For 20 crystals that contain arsenic we list here the density, mean nearest-neighbour distance and band gap, which were obtained from calculations with PBE+D3, carried out in GPAW 26.7.0. The column of mean atomic masses is derived from the formulae and does not depend on the calculations.

```json
[
  {"crystal": "ZnGeAsN", "structure": "P3m1", "density (g/cm³)": 5.593, "mean nearest-neighbour distance (Å)": 2.130, "band gap (eV)": 0.000, "mean atomic mass (u)": 56.7},
  {"crystal": "Ga2AsN", "structure": "P-4m2", "density (g/cm³)": 5.560, "mean nearest-neighbour distance (Å)": 2.163, "band gap (eV)": 0.000, "mean atomic mass (u)": 57.1},
  {"crystal": "InAs", "structure": "zinc blende", "density (g/cm³)": 5.485, "mean nearest-neighbour distance (Å)": 2.652, "band gap (eV)": 0.000, "mean atomic mass (u)": 94.9},
  {"crystal": "GaIn3As4", "structure": "P-43m", "density (g/cm³)": 5.417, "mean nearest-neighbour distance (Å)": 2.562, "band gap (eV)": 0.000, "mean atomic mass (u)": 89.2},
  {"crystal": "GaIn2As3", "structure": "I-4m2", "density (g/cm³)": 5.394, "mean nearest-neighbour distance (Å)": 2.575, "band gap (eV)": 0.000, "mean atomic mass (u)": 87.4},
  {"crystal": "Ga4As3N", "structure": "P-43m", "density (g/cm³)": 5.356, "mean nearest-neighbour distance (Å)": 2.227, "band gap (eV)": 0.000, "mean atomic mass (u)": 64.7},
  {"crystal": "GaInAs2", "structure": "Cm", "density (g/cm³)": 5.340, "mean nearest-neighbour distance (Å)": 2.523, "band gap (eV)": 0.000, "mean atomic mass (u)": 83.6},
  {"crystal": "GaInAs2", "structure": "R3m", "density (g/cm³)": 5.323, "mean nearest-neighbour distance (Å)": 2.524, "band gap (eV)": 0.000, "mean atomic mass (u)": 83.6},
  {"crystal": "GaAs", "structure": "R-3m", "density (g/cm³)": 5.047, "mean nearest-neighbour distance (Å)": 2.472, "band gap (eV)": 0.225, "mean atomic mass (u)": 72.3},
  {"crystal": "AlInSbAs", "structure": "P3m1", "density (g/cm³)": 4.840, "mean nearest-neighbour distance (Å)": 2.572, "band gap (eV)": 0.000, "mean atomic mass (u)": 84.6},
  {"crystal": "AlGaInAs3", "structure": "P3m1", "density (g/cm³)": 4.815, "mean nearest-neighbour distance (Å)": 2.514, "band gap (eV)": 0.000, "mean atomic mass (u)": 72.7},
  {"crystal": "AlInAs2", "structure": "R3m", "density (g/cm³)": 4.690, "mean nearest-neighbour distance (Å)": 2.511, "band gap (eV)": 0.498, "mean atomic mass (u)": 72.9},
  {"crystal": "Ga2AsP", "structure": "P3m1", "density (g/cm³)": 4.595, "mean nearest-neighbour distance (Å)": 2.414, "band gap (eV)": 0.784, "mean atomic mass (u)": 61.3},
  {"crystal": "AlGaIn2As2P2", "structure": "Pmm2", "density (g/cm³)": 4.569, "mean nearest-neighbour distance (Å)": 2.465, "band gap (eV)": 0.627, "mean atomic mass (u)": 67.3},
  {"crystal": "Ga2AsP", "structure": "P2/m", "density (g/cm³)": 4.553, "mean nearest-neighbour distance (Å)": 2.383, "band gap (eV)": 0.397, "mean atomic mass (u)": 61.3},
  {"crystal": "GaAlAs2", "structure": "P3m1", "density (g/cm³)": 4.385, "mean nearest-neighbour distance (Å)": 2.472, "band gap (eV)": 0.700, "mean atomic mass (u)": 61.6},
  {"crystal": "Al3InAs4", "structure": "P-43m", "density (g/cm³)": 4.217, "mean nearest-neighbour distance (Å)": 2.496, "band gap (eV)": 1.296, "mean atomic mass (u)": 61.9},
  {"crystal": "Ga6AsP5", "structure": "P3m1", "density (g/cm³)": 4.205, "mean nearest-neighbour distance (Å)": 2.396, "band gap (eV)": 1.003, "mean atomic mass (u)": 54.0},
  {"crystal": "AlAs", "structure": "zinc blende", "density (g/cm³)": 3.651, "mean nearest-neighbour distance (Å)": 2.469, "band gap (eV)": 1.470, "mean atomic mass (u)": 51.0},
  {"crystal": "Al2GaAsP2", "structure": "Imm2", "density (g/cm³)": 3.352, "mean nearest-neighbour distance (Å)": 2.391, "band gap (eV)": 1.466, "mean atomic mass (u)": 43.4}
]
```

The largest mean nearest-neighbour distance in the table belongs to InAs and the smallest to ZnGeAsN, the two values being 2.652 Å and 2.130 Å. Comparing the mean atomic mass with the mean nearest-neighbour distance, one finds that the two mostly rise together, a higher mean atomic mass going with a larger mean nearest-neighbour distance in most of the table. Compare Ga4As3N and AlAs. Although the mean atomic mass of Ga4As3N is higher (64.7 u against 51.0 u), its mean nearest-neighbour distance (2.227 Å) is smaller than the 2.469 Å of AlAs. The tendency is broken as well by ZnGeAsN and Al2GaAsP2. Of the two, ZnGeAsN has the higher mean atomic mass (56.7 u against 43.4 u), whereas its mean nearest-neighbour distance is smaller: 2.130 Å for ZnGeAsN and 2.391 Å for Al2GaAsP2. Band gaps calculated with PBE+D3 are usually smaller than measured ones.